This brief covers 9 films that contain arsenic. Their electron affinity, ionisation energy and surface energy, as listed in the table, were calculated with r2SCAN in VASP.

| crystal | crystal structure | film | electron affinity (eV) | ionisation energy (eV) | surface energy (J/m²) |
|---|---|---|---|---|---|
| Al3Ga3Sb2As4(010) | Cm | 6.3 Å | 4.750 | 4.9 | 0.80 |
| Al2In3As5(11-20) | R3m | 4.2 Å | 3.536 | 5.6 | 0.52 |
| Al4Sb3As(11-20) | R3m | 6.4 Å | 4.894 | 5.3 | 0.69 |
| GaAlAs2(100) | Pmn2_1 | 8.1 Å | 4.038 | 5.4 | 0.78 |
| In2AgAsSe2(100) | I-4m2 | 8.5 Å | 4.665 | 4.7 | 0.44 |
| GaIn3Sb2As2(010) | Cm | 8.8 Å | 3.890 | 5.0 | 0.49 |
| In3AsP2(100) | Imm2 | 4.2 Å | 3.500 | 5.5 | 0.54 |
| In3Sb2As(100) | I-4m2 | 4.5 Å | 3.878 | 5.0 | 0.40 |
| Ga3AlAs4(11-20) | P3m1 | 8.0 Å | 3.770 | 5.5 | 0.66 |

Electron affinity and ionisation energy broadly run against each other in this set, with a larger electron affinity usually matched by a lower ionisation energy. Al4Sb3As(11-20) and In2AgAsSe2(100) run against this tendency. The electron affinity of Al4Sb3As(11-20) is larger (4.894 eV against 4.665 eV), yet its ionisation energy is higher (5.3 eV against 4.7 eV). The highest ionisation energy in the table belongs to Al2In3As5(11-20) (5.6 eV). The lowest belongs to In2AgAsSe2(100) (4.7 eV).